The table lists the elastic constant C11 and shear modulus of 8 crystals of three elements, calculated with r2SCAN in GPAW 26.7.0.

<table>
<tr><th>crystal</th><th>structure</th><th>C11 (GPa)</th><th>shear modulus (GPa)</th></tr>
<tr><td>LiGa2Au</td><td>Heusler</td><td>82.9</td><td>14</td></tr>
<tr><td>Cd2TeSe</td><td>R3m</td><td>70.0</td><td>15</td></tr>
<tr><td>Li2CdGe</td><td>Heusler</td><td>47.6</td><td>19</td></tr>
<tr><td>Ga2TeSe2</td><td>I4_1md</td><td>61.0</td><td>19</td></tr>
<tr><td>LiInAg2</td><td>Heusler</td><td>78.0</td><td>20</td></tr>
<tr><td>LiIn2Rh</td><td>Heusler</td><td>124.9</td><td>41</td></tr>
<tr><td>LiPd2Si</td><td>Heusler</td><td>180.3</td><td>45</td></tr>
<tr><td>NbFeSb</td><td>half-Heusler</td><td>339.3</td><td>88</td></tr>
</table>

Where the shear modulus is higher, the elastic constant C11 is usually higher too, although the relation is not strict. Compare Li2CdGe and LiGa2Au: the shear modulus is higher for Li2CdGe (19 GPa as opposed to 14 GPa), yet the elastic constant C11 of Li2CdGe is lower, at 47.6 GPa against 82.9 GPa. Of the crystals listed, NbFeSb has the highest elastic constant C11 (339.3 GPa) and Li2CdGe the lowest (47.6 GPa).